Computed band gap and density of crystals that contain nitrogen

In GPAW, we ran PW91 calculations on 17 crystals that contain nitrogen. The table holds the resulting band gap and density.

| crystal | band gap (eV) | density (g/cm³) |
|---|---|---|
| AlN (zinc blende) | 3.3 | 3.2 |
| Al3As2N (I-4m2) | 0.2 | 3.7 |
| AlN (rock salt) | 4.4 | 4.0 |
| Sc2AlInN4 (P3m1) | 1.7 | 4.3 |
| YAl3Ga2N6 (P3m1) | 2.1 | 4.4 |
| ScGaN2 (P3m1) | 2.0 | 4.5 |
| GaAlN2 (P3m1) | 2.6 | 4.5 |
| Y2AlInN4 (P3m1) | 1.1 | 4.9 |
| Ga6As5N (P31m) | 0.0 | 5.2 |
| Ga3As2N (Cmc2_1) | 0.4 | 5.4 |
| Ga6AsN5 (P31m) | 0.7 | 5.7 |
| SrZrN2 (R-3m) | 0.3 | 5.9 |
| In2SbN (P-4m2) | 0.0 | 6.2 |
| GaInN2 (P3m1) | 0.2 | 6.3 |
| InN (wurtzite) | 0.0 | 6.7 |
| NbN (WC type) | 0.0 | 8.2 |
| TaN (WC type) | 0.0 | 14.8 |

The density ranges from 3.2 g/cm³ for AlN (zinc blende) to 14.8 g/cm³ for TaN. The density and the band gap tend to move in opposite directions in this table, although not every pair of crystals follows the pattern.

Not every pair fits. Take ScGaN2 (density 4.5 g/cm³, band gap 2.0 eV) and Al3As2N (density 3.7 g/cm³, band gap 0.2 eV): ScGaN2 has the higher density, yet its band gap is larger. Likewise, GaInN2 has a higher density than Ga6As5N (6.3 g/cm³ and 5.2 g/cm³), although the band gap of GaInN2, 0.2 eV, is larger than the 0.0 eV found for Ga6As5N. Averaged over the 7 crystals that contain aluminium, the density comes to 4.1 g/cm³. The other crystals average 6.9 g/cm³. Measured band gaps are usually larger than those calculated with PW91.